Calculations with PET-MAD-S 1.6 in UPET give the outward shift of the neighbours, maximum shift of a host atom and defect formation energy listed below for 11 point defects in crystals that contain aluminium.

| crystal | crystal structure | defect | mean outward shift of neighbours (Å) | max. shift of a host atom (Å) | defect formation energy (eV) |
|---|---|---|---|---|---|
| AlGaIn2N4 | I-4 | Al-on-In antisite (site 1 of 2), cell of 32 atoms | -0.194 | 0.2 | -2.5 |
| Al3Pt2 | P-3m1 | Pt-on-Al antisite (11-fold site), −0.8% biaxial strain in the (0001) plane, cell of 45 atoms | -0.010 | 0.3 | 4.1 |
| AlCuAg | P3m1 | Al vacancy, cell of 26 atoms | -0.033 | 0.1 | 1.0 |
| Ti3AlN4 | P3m1 | Al vacancy, cell of 31 atoms | 0.344 | 0.9 | 3.1 |
| Al5Ga2InN8 | P-42m | Ga-on-Al antisite (site 2 of 2), cell of 32 atoms | 0.046 | 0.0 | 1.9 |
| Ta3Al5 | Pmmm | Ta vacancy (next to 10 Al and 2 Ta), cell of 31 atoms | -0.036 | 0.1 | 1.3 |
| AlGaIn2Sb2As2 | Pmm2 | Al-on-In antisite, cell of 32 atoms | -0.136 | 0.1 | -0.2 |
| NbAlWC | P-6m2 | Al vacancy (next to 6 Al and 6 Nb), cell of 31 atoms | -0.006 | 0.0 | 3.2 |
| AlGaIn5N7 | R3m | Al-on-In antisite (site 3 of 5), cell of 42 atoms | -0.210 | 0.2 | -3.0 |
| AlGaIn4P6 | Cm | Ga-on-In antisite (site 2 of 4), cell of 36 atoms | -0.141 | 0.2 | -0.2 |
| ScAlN2 | C2/m | Al-on-Sc antisite, +1% biaxial strain in the (11-20) plane, cell of 36 atoms | -0.093 | 0.1 | 1.9 |

Among these crystals, the defect formation energy of the Pt-on-Al antisite in Al3Pt2 is the highest, at 4.1 eV. That of the Al-on-In antisite in AlGaIn5N7 is the lowest, at -3.0 eV. In most cases, the crystals with a higher defect formation energy are also those with a larger outward shift of the neighbours. An exception is found in the Pt-on-Al antisite in Al3Pt2 and the Al vacancy in Ti3AlN4: although the defect formation energy of the Pt-on-Al antisite in Al3Pt2 is higher (4.1 eV against 3.1 eV), its outward shift of the neighbours is smaller than that of the Al vacancy in Ti3AlN4 (-0.010 Å against 0.344 Å).

All defects considered are neutral. Their energies are given for atoms exchanged with the pure elements.